Density and lattice parameter a across crystals with the antifluorite structure

We calculate the density and lattice parameter a of 7 crystals with the antifluorite structure with PW91 in SIESTA 5.4.2 and collect the values in the table below.

```
crystal  density (g/cm³)  a (Å)
Mg2Si              1.944  6.399
K2Se               2.301  7.683
Na2Se              2.566  6.865
Rb2S               2.842  7.800
Rb2Se              3.237  8.004
Mg2Pb              5.113  6.926
Al2Pt              7.736  5.980
```

The lattice parameter a and the density show no clear relation in this table. Compared with measurement, PW91 usually overestimates volumes slightly. The densities are then slightly too low.